Results for crystals of space group P4/mmm that contain platinum: maximum atomic spin moment and degree of spin polarisation near the Fermi level

Here are 10 crystals of space group P4/mmm that contain platinum with their maximum atomic spin moment and degree of spin polarisation near the Fermi level, calculated with rSCAN using VASP 6.6.1. These calculations start from structures that had already been relaxed with PBEsol. Keep in mind that the mean atomic mass comes from the formula, not from the calculations.

| crystal | mean atomic mass (u) | max. spin moment of an atom (μB) | degree of spin polarisation (%) |
|---|---|---|---|
| GdPtSn2 | 147.4 | 6.814 | 9 |
| FeCuPt2 | 127.4 | 3.395 | 56 |
| FeNiPt2 | 126.2 | 3.400 | 53 |
| LiFePt2 | 113.2 | 3.381 | 53 |
| FeNiPdPt | 104.0 | 3.362 | 54 |
| Co5Ni2Pt3 | 99.7 | 2.069 | 69 |
| Fe5Ni2Pt3 | 98.2 | 3.111 | 54 |
| FeCoNiPt | 92.1 | 3.127 | 39 |
| Fe3Pt | 90.7 | 3.048 | 65 |
| FeNi6Pt | 75.4 | 3.088 | 68 |

- Looking at maximum atomic spin moment, GdPtSn2 comes out highest at 6.814 μB and Co5Ni2Pt3 lowest at 2.069 μB.
- Crystals with a larger maximum atomic spin moment mostly have a higher mean atomic mass as well, though not in every case.
- FeCoNiPt and Co5Ni2Pt3 go the other way. The maximum atomic spin moment is 3.127 μB for FeCoNiPt and 2.069 μB for Co5Ni2Pt3, so larger for FeCoNiPt, but the mean atomic mass of FeCoNiPt is lower, 92.1 u against 99.7 u.